# Table of elastic constant C33, mean nearest-neighbour distance, elastic constant C13 and shear modulus for crystals that contain phosphorus

The following data cover 16 crystals that contain phosphorus. Their elastic constant C33, mean nearest-neighbour distance, elastic constant C13 and shear modulus were calculated with PET-OMAD-S, using UPET.

\begin{tabular}{lrrrr}
\hline
crystal & C33 (GPa) & mean nearest-neighbour distance (Å) & C13 (GPa) & shear modulus (GPa) \\
\hline
In6Sb5P (P-3m1) & 70 & 2.9407 & 48.1 & 17 \\
AlIn2P3 (P3m1) & 132 & 2.4507 & 40.8 & 33 \\
K4ZnP2 (R-3m) & 43 & 2.8075 & 8.0 & 8 \\
Al6AsPN4 (P3m1) & 235 & 2.0007 & 109.5 & 38 \\
Al5InP6 (P31m) & 156 & 2.3791 & 42.8 & 39 \\
In2BSb2P (P3m1) & 132 & 2.4217 & 41.5 & 25 \\
NaLiAsPN4 (I-4) & 121 & 1.8252 & 86.5 & 62 \\
VPO4 (I4\_1/a) & 263 & 1.6588 & 136.1 & 70 \\
AlGa2P3 (I-4m2) & 120 & 2.3582 & 60.1 & 44 \\
B3P2N (P3m1) & 576 & 1.7677 & 63.0 & 144 \\
Al2GaP2N (I-4m2) & 137 & 2.1549 & 82.7 & 58 \\
Ga2In3Sb4P (R3m) & 93 & 2.6291 & 26.1 & 23 \\
In3BAs2P2 (R3m) & 148 & 2.3556 & 43.5 & 28 \\
ZnSnAsP (R3m) & 107 & 2.4485 & 34.5 & 28 \\
Al4SbAs2P (R3m) & 130 & 2.4516 & 36.5 & 33 \\
CaRu2P2 (I4/mmm) & 114 & 2.4773 & 62.8 & 81 \\
\hline
\end{tabular}

The elastic constant C13 ranges from 8.0 GPa for K4ZnP2 to 136.1 GPa for VPO4. Crystals with a larger mean nearest-neighbour distance tend to have a lower elastic constant C13. In6Sb5P is an exception: its mean nearest-neighbour distance is larger than that of ZnSnAsP (2.9407 Å against 2.4485 Å), yet its elastic constant C13 is higher (48.1 GPa against 34.5 GPa). The comparison of CaRu2P2 with Al5InP6 gives a further exception. The mean nearest-neighbour distance is 2.4773 Å for CaRu2P2 and 2.3791 Å for Al5InP6, so CaRu2P2 has the larger mean nearest-neighbour distance, yet its elastic constant C13 of 62.8 GPa is higher than the value of 42.8 GPa for Al5InP6.